The table below lists 7 point defects in crystals that contain silicon together with their maximum atomic spin moment and gap between filled and empty levels, all of which were calculated with r2SCAN+D3(BJ) in GPAW 26.7.0. It should be kept in mind that the geometries come from a prior relaxation with PBE.

| crystal | crystal structure | defect | max. spin moment of an atom (μB) | gap between filled and empty levels (eV) |
|---|---|---|---|---|
| SiC | wurtzite | Bi-doped, cell of 36 atoms | 0.082 | 0.000 |
| Zn2SiO4 | I-42d | Sb-doped, cell of 28 atoms | 0.279 | 0.146 |
| SiO2 | C2 | Ga-doped, cell of 24 atoms | 0.185 | 0.158 |
| Si5GeN8 | I-4 | Sb-doped, cell of 28 atoms | 0.156 | 0.200 |
| Si2GeN4 | Pm | 12.5% C | 0.244 | 0.807 |
| SiGe3O8 | P2/m | 12.5% N | 0.323 | 1.397 |
| SnSiO4 | P2_1 | P-doped, cell of 24 atoms | 0.325 | 1.938 |

Of all the crystals in the table, P-doped SnSiO4 has the largest gap between filled and empty levels, at 1.938 eV, whereas Bi-doped SiC has the smallest gap between filled and empty levels, at 0.000 eV. If we order the crystals by gap between filled and empty levels, we see that those with a larger gap between filled and empty levels mostly also have a larger maximum atomic spin moment, though not in every case. Compare Sb-doped Si5GeN8 with Sb-doped Zn2SiO4: Sb-doped Si5GeN8 has the larger gap between filled and empty levels, 0.200 eV against 0.146 eV, while its maximum atomic spin moment of 0.156 μB is smaller than the 0.279 μB of Sb-doped Zn2SiO4.